# Crystals of space group C222 that contain nitrogen compared by density, lattice parameter c and mean nearest-neighbour distance

We calculated the density, lattice parameter c and mean nearest-neighbour distance of 9 crystals of space group C222 that contain nitrogen with PET-OMat-S, using UPET 0.3.1, and list them in the table.

| crystal | density (g/cm³) | c (Å) | mean nearest-neighbour distance (Å) |
|---|---|---|---|
| Y2Sc5InN8 | 5.20 | 6.5889 | 2.27 |
| Y2Sc5GaN8 | 4.95 | 6.5334 | 2.26 |
| Hf8C5N | 12.63 | 6.5302 | 2.27 |
| Y2Sc5AlN8 | 4.65 | 6.5096 | 2.25 |
| TiVW2N2 | 11.53 | 5.9377 | 2.05 |
| Ti3MoN2 | 5.90 | 5.8292 | 2.05 |
| Ga6P5N | 4.26 | 5.3537 | 2.24 |
| Ga2InN3 | 6.26 | 4.7301 | 2.01 |
| Al2GaN3 | 4.16 | 4.4494 | 1.92 |

Crystals with a larger lattice parameter c tend to have a larger mean nearest-neighbour distance as well. TiVW2N2 and Ga6P5N provide a counterexample. The lattice parameter c of TiVW2N2 is larger (5.9377 Å against 5.3537 Å), but the mean nearest-neighbour distance of TiVW2N2 is smaller (2.05 Å against 2.24 Å).